Point defects in crystals that contain selenium compared by change in volume per atom and distance to the site's neighbours

Here we look at 8 point defects in crystals that contain selenium. For each one, the table gives the change in volume per atom and distance to the site's neighbours, calculated with PBE+D3(BJ) using VASP 6.6.1.

```
crystal    crystal structure                                            defect  change in volume (%)  mean distance to neighbours (Å)
PtSeS                 P2_1/m                                             25% P                -4.001                           2.4021
TiSn2SeS5               P3m1                         P-doped, cell of 36 atoms                -0.363                           2.5895
Hf2TeSe3               P-3m1                                           5.56% N                -2.057                           2.0462
Sb2Te2Se                  Cm                                             25% I                 3.227                           3.2246
WMoSe4                 P-3m1                                          16.7% Sb                 2.336                           2.7241
Mo2TeSe3              Pmn2_1                        Nb-doped, cell of 24 atoms                 0.496                           2.6608
Bi2Se3                  R-3m  8.33% Cl, −1% biaxial strain in the (0001) plane                 0.514                           2.9044
W4Te3Se5                P3m1                                             20% P                -1.401                           2.3965
```

There is a tendency here: a larger distance to the site's neighbours usually goes along with a larger change in volume per atom. PtSeS with 25% P and Hf2TeSe3 with 5.56% N go against this. With 2.4021 Å, PtSeS with 25% P has the larger distance to the site's neighbours (for Hf2TeSe3 with 5.56% N it is 2.0462 Å), but the change in volume per atom of PtSeS with 25% P, -4.001 %, is smaller than that of Hf2TeSe3 with 5.56% N, -2.057 %. The largest change in volume per atom belongs to Sb2Te2Se with 25% I (3.227 %), and the smallest to PtSeS with 25% P (-4.001 %).